Crystals that contain nickel: maximum atomic orbital moment and net spin moment per atom

We calculated the maximum atomic orbital moment and net spin moment per atom of 12 crystals that contain nickel with PBEsol+SOC, using VASP. The results are given in the table. Structural relaxation had been done with r2SCAN before these calculations. The column for mean atomic mass is derived from the formula alone.

| crystal | max. orbital moment of an atom (μB) | net moment per atom (μB) | mean atomic mass (u) |
|---|---|---|---|
| AlNi2Cu3O6 (C2/m) | 0.064 | 0.17 | 36 |
| Ni2Ru2SiGe (P4mm) | 0.047 | 0.25 | 70 |
| Ni7W (Fm-3m) | 0.033 | 0.07 | 74 |
| Mg2ZnNiO4 (Pm) | 0.200 | 0.25 | 30 |
| BaNi4O8 (R-3m) | 0.081 | 0.15 | 38 |
| GaNi9Ge2 (P-3m1) | 0.006 | 0.05 | 62 |
| LiNi8 (I4/mmm) | 0.047 | 0.49 | 53 |
| MnCo5Ni2 (I4/mmm) | 0.079 | 1.54 | 58 |
| FeNi2Pt (P4/mmm) | 0.079 | 1.17 | 92 |
| Co7Ni2 (P-31m) | 0.070 | 1.40 | 59 |
| Mg4NiO5 (C2/m) | 0.132 | 0.20 | 24 |
| MnNi6Sn (Fm-3m) | 0.017 | 0.61 | 66 |

- The net spin moment per atom is largest for MnCo5Ni2 and smallest for GaNi9Ge2.
- We find no clear link between the maximum atomic orbital moment and the net spin moment per atom here.
- The 4 crystals that contain oxygen have a mean net spin moment per atom of 0.19 μB. The others have a mean of 0.70 μB.